## Ionisation energy, electron affinity and band gap of films with (001) faces

The table below lists 19 films with (001) faces with their ionisation energy, electron affinity and band gap, all calculated with PBE in Quantum ESPRESSO. All structures had first been relaxed with PBEsol, and the calculations were then done on those structures.

| crystal | crystal structure | film | ionisation energy (eV) | electron affinity (eV) | band gap (eV) |
|---|---|---|---|---|---|
| BaH2(001) | Pnma | 11.6 Å | 3.7 | 1.092 | 2.58 |
| NaCl(001) | rock salt | 5.6 Å | 6.8 | 1.719 | 5.11 |
| TaNO(001) | P2_1/c | 7.7 Å | 6.9 | 4.986 | 1.91 |
| GeO2(001) | rutile | 7.2 Å | 7.0 | 6.358 | 0.63 |
| ZnO(001) | rock salt | 17.1 Å | 5.1 | 4.209 | 0.88 |
| SiO2(001) | rutile | 6.7 Å | 6.8 | 4.444 | 2.36 |
| Al2SiO5(001) | Cmcm | 13.6 Å | 7.8 | 2.805 | 4.98 |
| CsCl(001) | rock salt | 6.9 Å | 5.8 | 1.075 | 4.70 |
| LuN(001) | rock salt | 9.4 Å | 3.2 | 2.964 | 0.26 |
| LiAlO2(001) | P4_12_12 | 11.0 Å | 6.3 | 2.394 | 3.90 |
| InI(001) | – | 12 Å, In at the surface | 5.1 | 3.575 | 1.49 |
| Ta2ZnO6(001) | C2 | 17.5 Å | 6.0 | 2.086 | 3.91 |
| MgZnO2(001) | – | 8 Å, Zn at the surface | 4.9 | 3.509 | 1.42 |
| OsSe2(001) | Pa-3 | 11.9 Å | 4.8 | 4.617 | 0.15 |
| MgO(001) | rock salt | 4.2 Å | 5.3 | 1.868 | 3.40 |
| ZrO2(001) | rutile | 4.8 Å | 4.7 | 2.097 | 2.56 |
| Si(001) | diamond | 13.6 Å, H-capped | 4.9 | 3.916 | 1.02 |
| SiGeO4(001) | P-42_1m | 16.7 Å | 6.3 | 5.333 | 1.01 |
| SnSO(001) | P2_13 | 11.5 Å | 6.2 | 5.172 | 1.06 |

There is a general tendency for the electron affinity to be smaller in crystals whose band gap is larger. An exception appears with TaNO(001) and LuN(001). The electron affinity of TaNO(001) is larger (4.986 eV, against 2.964 eV for LuN(001)), even though TaNO(001) has the larger band gap (1.91 eV, against 0.26 eV).